Crystals of space group P6_422, calculated mean nearest-neighbour distance and band gap

Below are the calculated mean nearest-neighbour distance and band gap of 6 crystals of space group P6_422. All values were obtained with PBEsol in GPAW 26.7.0.

```
crystal,mean nearest-neighbour distance (Å),band gap (eV)
VGa2,2.570,0.000
VGe2,2.581,0.000
ZnSe,2.475,0.653
ZnS,2.354,1.557
SnO2,1.929,2.017
TiO2,1.810,3.414
```

Across the table, the mean nearest-neighbour distance generally falls as the band gap rises. At 2.581 Å, the mean nearest-neighbour distance of VGe2 is the largest in the set. That of TiO2, 1.810 Å, is the smallest.

PBEsol tends to give band gaps that are smaller than those measured.